Computed density and elastic constant C11 for a set of crystals that contain manganese

Calculated values of the density and elastic constant C11 are presented for 16 crystals that contain manganese. The calculations were carried out with MACE 0.3.16 at the MACE-MPA-0 level.

```
crystal              density (g/cm³)  C11 (GPa)
CaMnB4C4 (P4/m)                 3.00        372
Mn2NCl (P-4m2)                  4.40        121
KMn2As2 (I4/mmm)                4.66         57
V2MnCoP2 (R3m)                  5.81        295
V3Mn3Ga2N2 (P-4m2)              6.74        256
MnAlFeCo (F-43m)                7.00        252
Mn5CdS (P4/mmm)                 7.16        119
MnFeNi2 (I-4m2)                 8.14        248
MnFe2 (P-3m1)                   8.19        263
MnFe4CoNi2 (P4/mmm)             8.19        294
Mn3Ga2Co6Si (P-3m1)             8.22        348
Mn3Fe5 (Im-3m)                  8.24        155
MnCoRuSi (F-43m)                8.27        312
MnNi2Pd (I-4m2)                 9.05        218
Mn5Co3NiPt (P4mm)               9.21        231
Mn2Au3Ir3 (P-4m2)              17.03        245
```

CaMnB4C4 shows the highest elastic constant C11 of the set (372 GPa). At the other end lies KMn2As2, with 57 GPa. No clear relationship between the density and the elastic constant C11 emerges from this table. Mn3Ga2Co6Si and Mn3Fe5 have nearly the same density (8.22 g/cm³ and 8.24 g/cm³) but clearly different values of the elastic constant C11 (348 GPa and 155 GPa).